The table below gives minimum optical phonon frequency, mean nearest-neighbour distance and density for 9 crystals that contain oxygen, all calculated with PBEsol using the unnamed plane-wave code.

```
crystal,min. optical phonon at Γ (cm⁻¹),mean nearest-neighbour distance (Å),density (g/cm³)
NaLaZr2O6 (Amm2),-65,2.12,5.3
Hf2NbAlO8 (I-4),95,1.89,8.0
YScO3 (R3c),166,2.09,4.8
BaPdO3 (P6_3/mmc),-60,2.17,6.7
Si3SnO8 (P3m1),-194,1.63,2.3
LiTaO3 (R-3c),-163,1.97,7.4
Ca3Ta2O8 (R-3m),-83,1.94,5.5
AlMoO4 (Cmmm),146,1.90,5.3
VTlO3 (Pbcm),22,1.91,6.2
```

In this set, minimum optical phonon frequency and mean nearest-neighbour distance do not seem to be related in any clear way. The highest minimum optical phonon frequency in the table belongs to YScO3 (166 cm⁻¹), the lowest to Si3SnO8 (-194 cm⁻¹).

I list imaginary phonon frequencies as negative numbers in the table. Any negative entry therefore means the structure is not stable as given.